**Mean nearest-neighbour distance and band gap for films that contain aluminium**

For each of 17 films that contain aluminium, the table gives mean nearest-neighbour distance and band gap. These are r2SCAN results obtained with VASP.

```
crystal          crystal structure    film  mean nearest-neighbour distance (Å)  band gap (eV)
Al5Ag(100)                    C2/m  21.0 Å                                2.813           0.00
Al2GaSb3(010)                 Imm2   6.5 Å                                2.666           0.28
AlGa2Sb3(100)                I-4m2   8.8 Å                                2.650           0.89
Al5Ni(001)                    P2/m  19.7 Å                                2.591           0.00
Al6CuRu2(100)                 C2/m   4.2 Å                                2.560           0.00
Al2Ru(010)                    Fddd   6.0 Å                                2.555           0.00
YAl3Ni(010)                   Pnma   6.0 Å                                2.505           0.00
AlGaSbAs(11-20)               P3m1   6.3 Å                                2.485           0.69
Al2Cu(101)                  I4/mcm   9.4 Å                                2.484           0.00
GaAlAs2(11-20)                 R3m   6.1 Å                                2.438           0.60
TiAl2Co(11-20)                 R3m   4.3 Å                                2.405           0.00
Al3As2P(010)                  Imm2  11.9 Å                                2.388           1.46
Al2Se3(010)                     Cc   6.7 Å                                2.386           2.56
ScAlN2(110)                 P4/mmm  19.3 Å                                2.111           1.42
MgAl2C2(10-11)               P-3m1   5.2 Å                                2.059           1.55
InAlN2(010)                 Pna2_1  13.3 Å                                1.924           1.70
AlN(110)               zinc blende   9.3 Å                                1.840           3.15
```

The largest mean nearest-neighbour distance belongs to Al5Ag(100), at 2.813 Å. The smallest belongs to AlN(110), at 1.840 Å. Crystals with a larger mean nearest-neighbour distance mostly have a smaller band gap. Against the tendency: mean nearest-neighbour distance 2.650 Å for AlGa2Sb3(100) and 2.405 Å for TiAl2Co(11-20), band gap 0.89 eV and 0.00 eV. The band gap of AlGa2Sb3(100) is thus larger despite its larger mean nearest-neighbour distance. Al2GaSb3(010) and Al2Ru(010) form another exception: Al2GaSb3(010) has the larger mean nearest-neighbour distance (2.666 Å against 2.555 Å), yet its band gap is larger (0.28 eV against 0.00 eV). The mean nearest-neighbour distance of TiAl2Co(11-20) (2.405 Å) is close to that of Al3As2P(010) (2.388 Å). Their band gaps differ clearly: 0.00 eV against 1.46 eV.